Below are 9 point defects in crystals that contain lithium with their gap between filled and empty levels and maximum atomic spin moment. The values were calculated with r2SCAN+rVV10, using VASP. The geometries come from a prior relaxation with r2SCAN.

| crystal | crystal structure | defect | gap between filled and empty levels (eV) | max. spin moment of an atom (μB) |
|---|---|---|---|---|
| Li14P2N6O3 | P-3 | N vacancy, cell of 24 atoms | 0.56 | 0.07 |
| Li3ClO | Pm-3m | N-doped, cell of 40 atoms | 0.00 | 0.56 |
| LiNbO3 | R3c | Pd-doped, cell of 40 atoms | 0.00 | 0.26 |
| Li6PBrO5 | F-43m | P vacancy, cell of 51 atoms | 0.00 | 1.03 |
| Li2MnN2 | P-3m1 | 6.25% C | 0.17 | 2.97 |
| RbLiSe | P4/nmm | Pt-doped, cell of 24 atoms | 0.28 | 0.56 |
| LiBr | wurtzite | Li vacancy, cell of 35 atoms | 0.00 | 0.15 |
| LiIO3 | P6_3 | Co-doped, cell of 30 atoms | 0.39 | 1.96 |
| Li3TaO4 | I-43m | Mg-doped, cell of 32 atoms | 0.12 | 0.32 |

Of the crystals in the table, Li2MnN2 with 6.25% C has the largest maximum atomic spin moment, 2.97 μB, and the N vacancy in Li14P2N6O3 the smallest maximum atomic spin moment, 0.07 μB. For this set, the gap between filled and empty levels and the maximum atomic spin moment appear unrelated.